For 10 films with (110) faces, the band gap and electron affinity have been calculated with PBEsol, using Quantum ESPRESSO 7.5. The results are collected in the table below.

```
crystal	crystal structure	film	band gap (eV)	electron affinity (eV)
RbBr(110)	CsCl type	17.3 Å	3.716	1.548
LaH3(110)	Fm-3m	5.8 Å	0.893	1.649
Li2S(110)	antifluorite	8.0 Å	3.571	1.804
Mg4ZnO5(110)	I4/mmm	8.5 Å	2.594	2.279
CsBrF(110)	I4/mmm	6.1 Å	2.685	2.907
SiGe(110)	zinc blende	5.9 Å, H-capped	1.441	3.232
Mg2Sn(110)	antifluorite	4.8 Å	0.546	3.294
Si(110)	diamond	15.4 Å, H-capped	0.756	3.863
HgSe(110)	zinc blende	6.6 Å	0.632	4.616
Hg3SeS2(110)	–	12 Å, Se at the surface	0.280	4.972
```

The largest electron affinity in the table belongs to Hg3SeS2(110) (4.972 eV), the smallest to RbBr(110) (1.548 eV). Where the electron affinity is larger, the band gap is usually smaller. One departure from the trend concerns CsBrF(110) and LaH3(110). With an electron affinity of 2.907 eV, CsBrF(110) lies above LaH3(110) at 1.649 eV, but its band gap, 2.685 eV, is larger than that of LaH3(110), 0.893 eV.